**Table of layer spacing and mean nearest-neighbour distance, sheets that contain phosphorus**

Calculations with PET-OMat-S+D3(BJ) in UPET 0.3.1 gave the layer spacing and mean nearest-neighbour distance shown here. The set covers 15 sheets that contain phosphorus.

```json
[
  {"crystal": "Pd3P2S8", "form": "2 layers", "layer spacing (Å)": 7.3158, "mean nearest-neighbour distance (Å)": 2.113},
  {"crystal": "SnP2S6", "form": "2 layers", "layer spacing (Å)": 6.4556, "mean nearest-neighbour distance (Å)": 2.093},
  {"crystal": "As4P3I3", "form": "2 layers", "layer spacing (Å)": 7.6782, "mean nearest-neighbour distance (Å)": 2.557},
  {"crystal": "ZnPS3", "form": "2 layers", "layer spacing (Å)": 6.4426, "mean nearest-neighbour distance (Å)": 2.136},
  {"crystal": "CdPSe3", "form": "2 layers", "layer spacing (Å)": 6.6575, "mean nearest-neighbour distance (Å)": 2.327},
  {"crystal": "In2PBr", "form": "2 layers", "layer spacing (Å)": 11.0617, "mean nearest-neighbour distance (Å)": 2.675},
  {"crystal": "AgBiP2Se6", "form": "2 layers", "layer spacing (Å)": 6.6457, "mean nearest-neighbour distance (Å)": 2.338},
  {"crystal": "Zn2PBr", "form": "turned 180°, Br over P", "layer spacing (Å)": 7.1502, "mean nearest-neighbour distance (Å)": 2.368},
  {"crystal": "ZrPI", "form": "2 layers", "layer spacing (Å)": 6.3482, "mean nearest-neighbour distance (Å)": 2.699},
  {"crystal": "SiP2", "form": "2 layers", "layer spacing (Å)": 7.0139, "mean nearest-neighbour distance (Å)": 2.250},
  {"crystal": "MgPSe3", "form": "2 layers", "layer spacing (Å)": 6.6666, "mean nearest-neighbour distance (Å)": 2.313},
  {"crystal": "Sn2AsPCl2", "form": "2 layers", "layer spacing (Å)": 6.4563, "mean nearest-neighbour distance (Å)": 2.426},
  {"crystal": "GeP", "form": "3 layers", "layer spacing (Å)": 6.0495, "mean nearest-neighbour distance (Å)": 2.355},
  {"crystal": "ZrHfP2Cl2", "form": "2 layers", "layer spacing (Å)": 5.9248, "mean nearest-neighbour distance (Å)": 2.559},
  {"crystal": "TiPBr", "form": "5 layers", "layer spacing (Å)": 5.9245, "mean nearest-neighbour distance (Å)": 2.488}
]
```

The mean nearest-neighbour distance is largest for ZrPI and smallest for SnP2S6. The two values are 2.699 Å and 2.093 Å. In this set, the layer spacing does not follow the mean nearest-neighbour distance. The mean nearest-neighbour distance hardly separates In2PBr (2.675 Å) from ZrPI (2.699 Å). The layer spacing does, at 11.0617 Å and 6.3482 Å.